### Results: band gap and ionisation energy for films with (11-20) faces

For 17 films with (11-20) faces I calculated the band gap and ionisation energy with LDA, using SIESTA. The results are in the table. Structure relaxation was done earlier, with r2SCAN.

| crystal | crystal structure | film | band gap (eV) | ionisation energy (eV) |
|---|---|---|---|---|
| LiTaO2(11-20) | P6_3/mmc | 7.2 Å | 0.22 | 3.1 |
| K2PtC2(11-20) | P-3m1 | 12.7 Å | 0.36 | 2.5 |
| Na2PdC2(11-20) | P-3m1 | 6.7 Å | 0.65 | 4.0 |
| Ga2In3As5(11-20) | R3m | 8.4 Å | 1.01 | 5.1 |
| In2AsP(11-20) | R3m | 8.4 Å | 1.07 | 5.2 |
| GaAlAs2(11-20) | R3m | 8.0 Å | 1.11 | 5.3 |
| Al2PN(11-20) | P3m1 | 5.2 Å | 1.33 | 5.4 |
| CuSiAsS(11-20) | R3m | 3.8 Å | 1.33 | 5.5 |
| ZnCd4Te4Se(11-20) | R3m | 8.9 Å | 1.43 | 5.6 |
| ZnCdTe2(11-20) | P3m1 | 13.3 Å | 1.45 | 5.4 |
| MgHgTe2(11-20) | R3m | 9.2 Å | 1.48 | 5.6 |
| ScInO3(11-20) | R3m | 5.1 Å | 1.86 | 6.1 |
| Mg3HgSe2S2(11-20) | P3m1 | 10.4 Å | 1.89 | 5.9 |
| Al3GaInP5(11-20) | R3m | 3.9 Å | 2.12 | 5.9 |
| PbClF(11-20) | P6_3/mmc | 6.4 Å | 3.11 | 6.3 |
| Al2O3(11-20) | R3m | 9.0 Å | 3.36 | 7.0 |
| YAlO3(11-20) | R-3c | 7.9 Å | 3.99 | 6.7 |

The ionisation energy ranges from 2.5 eV for K2PtC2(11-20) to 7.0 eV for Al2O3(11-20). As a rule in this table, a higher ionisation energy goes together with a larger band gap. CuSiAsS(11-20) and ZnCdTe2(11-20) go against this. CuSiAsS(11-20) has the higher ionisation energy of the two, 5.5 eV compared with 5.4 eV, but its band gap, 1.33 eV, is smaller than the 1.45 eV of ZnCdTe2(11-20). Among the entries, 5 crystals contain aluminium. Their mean ionisation energy is 6.1 eV, while the others average 5.0 eV.